**Crystals that contain manganese: net spin moments per atom**

Listed below are 8 crystals that contain manganese together with their net spin moments per atom, as calculated in VASP at the r2SCAN level. We take the structures as relaxed with PBE+U, a separate method from the one behind the tabulated values. The mean atomic mass in the table is not a calculated result. It follows directly from the chemical formula.

| crystal | structure | mean atomic mass (u) | net moment per atom (μB) |
|---|---|---|---|
| Mn2As3O10 | P2_1/m | 33.0 | 0.600 |
| Cs2K2Mn3O6 | C2/m | 46.5 | 0.000 |
| Nb2MnCdO7 | Ima2 | 42.3 | 0.000 |
| Ba2VMn2F12 | P-1 | 39.0 | 0.647 |
| NaLi2Mn6O12 | P-3 | 26.6 | 1.000 |
| NaMnRuO4 | P4_322 | 34.7 | 1.143 |
| CsMnAuF6 | Imma | 55.4 | 0.398 |
| CsKMnF5 | C2/m | 40.2 | 0.500 |

As a general trend, a crystal with a larger net spin moment per atom tends to have a lower mean atomic mass. The trend does not hold for CsMnAuF6 and Nb2MnCdO7. Although the net spin moment per atom of CsMnAuF6 is larger (0.398 μB against 0.000 μB), its mean atomic mass of 55.4 u is higher than the 42.3 u of Nb2MnCdO7. The 3 crystals that contain caesium have a mean net spin moment per atom of 0.299 μB, the others a mean of 0.678 μB.